**The maximum gap near the Fermi level and maximum atomic spin moment of point defects in crystals that contain oxygen**

Using VASP with LDA, the maximum gap near the Fermi level and maximum atomic spin moment were computed for 11 point defects in crystals that contain oxygen. The table below summarises the results. The structures used here had previously been relaxed with r2SCAN.

| crystal | crystal structure | defect | max. gap near the Fermi level (eV) | max. spin moment of an atom (μB) |
|---|---|---|---|---|
| Li2TaNbO6 | R3 | Hf-doped, cell of 40 atoms | 3.438 | 0.12 |
| CdCO3 | R-3c | 12.5% B | 2.522 | 0.16 |
| BPO4 | I-4 | P vacancy, cell of 29 atoms | 4.637 | 0.19 |
| LuScB2O6 | R-3 | Lu vacancy, cell of 39 atoms | 4.057 | 0.26 |
| Ac2BrClO2 | P4mm | S-doped, cell of 24 atoms | 3.418 | 0.40 |
| ZnSiO3 | Imm2 | 8.33% N | 1.837 | 0.45 |
| Cd2SnO4 | Pbam | Sn vacancy, cell of 27 atoms | 0.471 | 0.54 |
| TiO2 | rutile | 25% La | 2.164 | 0.55 |
| YNbO4 | P2/c | W-doped, cell of 24 atoms | 3.036 | 0.67 |
| SnO2 | P4_2/mnm | Cr-doped, cell of 24 atoms | 0.599 | 1.95 |
| BiFeO3 | R3c | Pt-doped, cell of 40 atoms | 0.388 | 3.51 |

The largest maximum gap near the Fermi level in the table was that of the P vacancy in BPO4 (4.637 eV), and the smallest was that of Pt-doped BiFeO3 (0.388 eV). A smaller maximum atomic spin moment was usually found in the crystals whose maximum gap near the Fermi level was larger. One exception was W-doped YNbO4, whose maximum gap near the Fermi level of 3.036 eV was larger than the 1.837 eV of ZnSiO3 with 8.33% N, while its maximum atomic spin moment, 0.67 μB, was larger than that of ZnSiO3 with 8.33% N, 0.45 μB.